For 15 films that contain aluminium, the table gives the mean nearest-neighbour distance, surface energy and density of states near the Fermi level. These are calculated values, obtained with PBEsol in VASP 6.6.1.

```
crystal          crystal structure    film  mean nearest-neighbour distance (Å)  surface energy (J/m²)  DOS within 0.2 eV of the Fermi level (states/eV per atom)
Al4RuMo(100)                  Cmmm   6.8 Å                                 2.60                   1.76                                                       0.77
Al2Ni(001)                    Immm  16.0 Å                                 2.53                   1.70                                                       0.47
AlNi(11-20)                   R-3m   6.8 Å                                 2.43                   1.94                                                       0.67
Al3Rh(111)              Cu3Au type   6.7 Å                                 2.66                   0.94                                                       0.42
TiAl2Ni3(11-20)              P-3m1   8.2 Å                                 2.44                   1.95                                                       0.58
ZrAl2(10-10)              P6_3/mmc  13.7 Å                                 2.74                   1.84                                                       0.50
NbAlCo2(110)                P4/mmm   7.8 Å                                 2.47                   2.59                                                       1.07
Al2PN(11-20)                  R-3m   6.3 Å                                 2.01                   0.53                                                       0.14
Al3Ag(010)                    R-3m   4.3 Å                                 2.79                   1.14                                                       0.42
AlCu(11-20)                WC type   6.9 Å                                 2.47                   1.28                                                       0.35
Al2CuIr(110)                P4/mmm   4.2 Å                                 2.55                   1.72                                                       0.55
Al4CoPtRu2(110)             P4/mmm   8.4 Å                                 2.50                   2.21                                                       0.70
TiAl(101)                   P4/mmm   6.9 Å                                 2.74                   1.88                                                       1.27
TiAlCo2(110)                P4/mmm   4.1 Å                                 2.38                   2.10                                                       0.87
Al4CoRu(11-20)                R-3m   8.1 Å                                 2.41                   1.67                                                       0.61
```

If we sort the crystals by mean nearest-neighbour distance, their surface energy follows no clear pattern. The mean nearest-neighbour distance is largest for Al3Ag(010), at 2.79 Å, and smallest for Al2PN(11-20), at 2.01 Å.